The table below lists minimum direct gap and electron affinity for 10 films with (11-20) faces, all calculated at the PBEsol level with Quantum ESPRESSO.

| crystal | crystal structure | film | minimum direct gap (eV) | electron affinity (eV) |
|---|---|---|---|---|
| In3As2N(11-20) | P3m1 | 6.0 Å | 0.62 | 4.53 |
| Hg5Se2S3(11-20) | R3m | 4.2 Å | 1.26 | 4.13 |
| AlH3(11-20) | R-3c | 6.6 Å | 2.66 | 4.02 |
| AlIn4As5(11-20) | R3m | 8.5 Å | 1.02 | 4.02 |
| CuCl(11-20) | wurtzite | 9.3 Å | 1.28 | 3.95 |
| Ga3Sb2As(11-20) | P3m1 | 4.2 Å | 1.36 | 3.88 |
| HfSiC2(11-20) | P6_3mc | 8.4 Å | 0.54 | 3.14 |
| SrCdF4(11-20) | R-3m | 5.9 Å | 4.08 | 2.65 |
| MgBeO2(11-20) | P3m1 | 13.5 Å | 3.56 | 1.71 |
| SrCaF4(11-20) | R-3m | 7.9 Å | 5.70 | 0.98 |

Crystals with a larger minimum direct gap mostly have a smaller electron affinity, though not in every case. The trend does not hold for AlH3(11-20) and HfSiC2(11-20). Although AlH3(11-20) has the larger minimum direct gap (2.66 eV against 0.54 eV), its electron affinity is larger: 4.02 eV against 3.14 eV. Averaged over the 3 crystals that contain arsenic, the minimum direct gap is 1.00 eV, compared with 2.73 eV for all others. The largest minimum direct gap in the table belongs to SrCaF4(11-20), at 5.70 eV, and the smallest to HfSiC2(11-20), at 0.54 eV.